Results for crystals that contain bromine: effective electron mass and minimum direct gap

Below are calculated values of the effective electron mass and minimum direct gap for 8 crystals that contain bromine. The method is TPSS, and the program is Quantum ESPRESSO 7.5. All structures had first been relaxed with PBEsol. The mean atomic mass follows directly from the formula. No calculation is needed for it.

| crystal | mean atomic mass (u) | electron mass (mₑ) | minimum direct gap (eV) |
|---|---|---|---|
| Cs3BrCl2 (P-3m1) | 92 | 0.404 | 5.207 |
| K3BrCl2 (P-3m1) | 45 | 0.428 | 5.122 |
| Rb3BrCl2 (P-3m1) | 68 | 0.415 | 5.058 |
| BaBrF (P4/nmm) | 79 | 0.506 | 4.962 |
| Na3BrCl2 (P-3m1) | 37 | 0.374 | 4.650 |
| Cs3I2Br (C2/m) | 122 | 0.296 | 4.374 |
| RbBr2F (P4/mmm) | 66 | 0.381 | 1.907 |
| CuBr (wurtzite) | 72 | 0.166 | 0.780 |

The effective electron mass ranges from 0.166 mₑ for CuBr to 0.506 mₑ for BaBrF. As a tendency, the minimum direct gap is larger in crystals whose effective electron mass is larger. This does not hold for every pair. BaBrF and Cs3BrCl2 go against this tendency. The effective electron mass of BaBrF is larger, 0.506 mₑ against 0.404 mₑ. Yet its minimum direct gap is smaller, 4.962 eV against 5.207 eV. The effective electron mass is almost equal for Na3BrCl2 (0.374 mₑ) and RbBr2F (0.381 mₑ). The minimum direct gap, however, is 4.650 eV for Na3BrCl2 and 1.907 eV for RbBr2F.